**Tin-doped crystals: maximum gap near the Fermi level and distance to the site's neighbours**

With r2SCAN in the unnamed plane-wave code, we calculate the maximum gap near the Fermi level and distance to the site's neighbours of 10 tin-doped crystals and list them below.

```
crystal	crystal structure	defect	max. gap near the Fermi level (eV)	mean distance to neighbours (Å)
AlGaB4N6	Cm	Sn-doped, cell of 72 atoms	2.880	2.01
MgTa2O6	P4_2/mnm	Sn-doped, cell of 36 atoms	3.613	2.05
NbGa2SbO8	Cm	Sn-doped, cell of 48 atoms	2.554	2.06
SiC	R3m	Sn-doped, cell of 40 atoms	2.151	2.07
AlGa2In3N6	P3m1	Sn-doped, cell of 36 atoms	0.296	2.10
Pb3O4	Pbam	Sn-doped, cell of 28 atoms	1.300	2.11
ZnSiP2	I-42d	Sn-doped, cell of 32 atoms	1.559	2.47
CaP	P-62m	Sn-doped, cell of 36 atoms	0.249	2.51
AlAgS2	P3m1	Sn-doped, cell of 36 atoms	1.437	2.63
InS	–	Sn-doped, sheet, cell of 36 atoms	1.655	2.68
```

The distance to the site's neighbours and the maximum gap near the Fermi level mostly move in opposite directions in this table. Compare Sn-doped InS and Sn-doped AlGa2In3N6. The distance to the site's neighbours of Sn-doped InS is larger, 2.68 Å against 2.10 Å, but its maximum gap near the Fermi level is larger: 1.655 eV against 0.296 eV. Splitting the table, we find a mean maximum gap near the Fermi level of 2.489 eV among the 3 crystals that contain oxygen and 1.461 eV among the remaining ones.